Collected here are the effective hole mass and band gap of 11 crystals that contain indium, as obtained from PBE+D3(BJ) calculations in VASP. Before these calculations, all structures were relaxed with PBE.

<table>
<tr><th>crystal</th><th>structure</th><th>hole mass (mₑ)</th><th>band gap (eV)</th></tr>
<tr><td>AlInBAs2P</td><td>C222_1</td><td>0.179</td><td>0.5</td></tr>
<tr><td>Al2Ga2InAs5</td><td>Cm</td><td>0.101</td><td>0.5</td></tr>
<tr><td>AlInO3</td><td>R-3c</td><td>1.760</td><td>2.0</td></tr>
<tr><td>Al3InO6</td><td>R3</td><td>2.248</td><td>3.5</td></tr>
<tr><td>Al3InB2As4P2</td><td>C2</td><td>0.264</td><td>0.7</td></tr>
<tr><td>InCu7O4</td><td>C2/m</td><td>1.382</td><td>0.5</td></tr>
<tr><td>In4Si3GeO14</td><td>R-3m</td><td>3.266</td><td>1.6</td></tr>
<tr><td>Al2InP3</td><td>P3m1</td><td>0.300</td><td>1.3</td></tr>
<tr><td>Al3In2As5</td><td>C2</td><td>0.163</td><td>0.8</td></tr>
<tr><td>In2SiGeO7</td><td>Imma</td><td>4.375</td><td>1.3</td></tr>
<tr><td>In2Ag3BiO6</td><td>C2/m</td><td>1.567</td><td>1.8</td></tr>
</table>

Where the band gap is larger, the effective hole mass is mostly larger too. An exception to the tendency is found in AlInO3 and In2SiGeO7, where the band gap is larger for AlInO3 (2.0 eV versus 1.3 eV) while the effective hole mass of AlInO3 is smaller (1.760 mₑ versus 4.375 mₑ). Likewise, Al3In2As5 has a larger band gap than InCu7O4 (0.8 eV versus 0.5 eV), while its effective hole mass is smaller, with 0.163 mₑ for Al3In2As5 against 1.382 mₑ for InCu7O4. As a rule, the band gaps obtained with PBE+D3(BJ) are smaller than measured band gaps.